Mean nearest-neighbour distance, formation energy, density and minimum direct gap: results for crystals of space group Fmm2

This table covers 9 crystals of space group Fmm2. Listed are mean nearest-neighbour distance, formation energy, density and minimum direct gap, calculated at the PBE+D3(BJ) level with VASP.

```
crystal       mean nearest-neighbour distance (Å)  formation energy (eV/atom)  density (g/cm³)  minimum direct gap (eV)
AlB6N7                                       1.47                     -1.1501              2.4                      3.7
AlB7N8                                       1.48                     -1.0669              2.4                      3.7
AlB4N5                                       1.54                     -0.7013              2.3                      3.0
AlB7P8                                       1.88                      0.1473              2.3                      0.7
AlB4P5                                       1.96                      0.3965              2.2                      0.5
AlB7As8                                      1.98                      0.5147              4.0                      0.6
Cu2SiP2Cl2                                   2.15                     -0.1888              3.3                      0.8
Zr2TiSnN4Cl4                                 2.20                     -1.3699              4.0                      1.3
ZrHf2TiBr4N4                                 2.27                     -1.7344              5.9                      1.4
```

The table shows a tendency for mean nearest-neighbour distance to be larger where density is higher. AlB6N7 and AlB4P5 run against this tendency. AlB6N7 has the higher density, 2.4 g/cm³ against 2.2 g/cm³, yet its mean nearest-neighbour distance is smaller: 1.47 Å against 1.96 Å.

Averaged over the 6 crystals that contain boron, density is 2.6 g/cm³. Over the other crystals it is 4.4 g/cm³. Values of density range from 2.2 g/cm³ for AlB4P5 to 5.9 g/cm³ for ZrHf2TiBr4N4.